## Volume per atom, density and band gap for a set of crystals that contain oxygen

For 14 crystals that contain oxygen we calculated the volume per atom, density and band gap with PBE0, using the unnamed code, and collected the results in the table below. The mean atomic mass in the table is not a result of the calculations. It follows directly from the formula.

```
crystal                    volume per atom (Å³)  density (g/cm³)  mean atomic mass (u)  band gap (eV)
SiO2 (I-42d)                              14.96            2.224                    20            8.4
SiO2 (P3_121)                             12.62            2.634                    20            8.6
Mg3SnO (Pm-3m)                            16.41            4.203                    42            1.1
SiO2 (P6_422)                             13.65            2.435                    20            8.3
SiO2 (P4_2/nmc)                           10.89            3.052                    20            7.9
SiO2 (P4_12_12)                           14.29            2.328                    20            8.3
Gd2O3 (P-3m1)                             14.19            8.483                    72            6.0
Mg2SO (P3m1)                              16.87            2.379                    24            3.4
SnO (rock salt)                           16.33            6.849                    67            1.7
HfO2 (P4_2/nmc)                           11.09           10.504                    70            7.1
CaO (rock salt)                           13.78            3.378                    28            6.0
ZrO2 (Pca2_1)                             11.28            6.048                    41            6.3
SiO2 (P3_221)                             12.63            2.632                    20            8.6
BaZrO3 (cubic perovskite)                 14.73            6.237                    55            5.5
```

The density ranges from 2.224 g/cm³ for SiO2 (I-42d) to 10.504 g/cm³ for HfO2. Across the table, a higher density tends to go with a higher mean atomic mass. SiO2 (P4_2/nmc) and Mg2SO go against this tendency. SiO2 (P4_2/nmc) has the higher density of the two (3.052 g/cm³ against 2.379 g/cm³), yet its mean atomic mass (20 u) is lower than that of Mg2SO (24 u). Although its atoms are heavier, Mg2SO is the less dense of the two. This is because the volume per atom of Mg2SO is 16.87 Å³, compared with 10.89 Å³ for SiO2 (P4_2/nmc). Of the crystals in the table, 6 contain silicon. Their density averages 2.551 g/cm³, while the other crystals average 6.010 g/cm³.